Numerical results for crystals of space group Fm-3m that contain iridium: lattice parameter a and formation energy

Listed below are 13 crystals of space group Fm-3m that contain iridium with their lattice parameter a and formation energy, calculated in VASP 6.6.1 at the PBEsol level. The column of mean atomic mass is derived from the formula alone.

| crystal | a (Å) | mean atomic mass (u) | formation energy (eV/atom) |
|---|---|---|---|
| HfTaIr6 | 7.80 | 189.1 | -0.76 |
| TaNbIr6 | 7.77 | 178.4 | -0.66 |
| HfNbIr6 | 7.80 | 178.1 | -0.73 |
| TiIr7 | 7.67 | 174.2 | -0.38 |
| HfFeIr6 | 7.71 | 173.5 | -0.35 |
| HfVIr6 | 7.72 | 172.8 | -0.63 |
| HfTiIr6 | 7.76 | 172.5 | -0.76 |
| NbVIr6 | 7.68 | 162.1 | -0.55 |
| Ba2IrBiO6 | 8.47 | 77.2 | -1.82 |
| SrEu2IrO6 | 8.36 | 68.0 | -2.03 |
| SrCd2IrO6 | 8.38 | 60.1 | -0.96 |
| SrCa2IrO6 | 8.36 | 45.6 | -1.88 |
| KNa2IrF6 | 8.81 | 39.1 | -2.05 |

The lattice parameter a is largest for KNa2IrF6, at 8.81 Å, and smallest for TiIr7, at 7.67 Å. Ordering the crystals by formation energy shows that the lattice parameter a is generally smaller where the formation energy is higher. Compared with SrEu2IrO6, Ba2IrBiO6 has a higher formation energy (-1.82 eV/atom against -2.03 eV/atom) but a lattice parameter a that is larger (8.47 Å against 8.36 Å). This pair runs against the tendency. The mean lattice parameter a is 8.39 Å among the 4 crystals that contain oxygen and 7.86 Å among the others.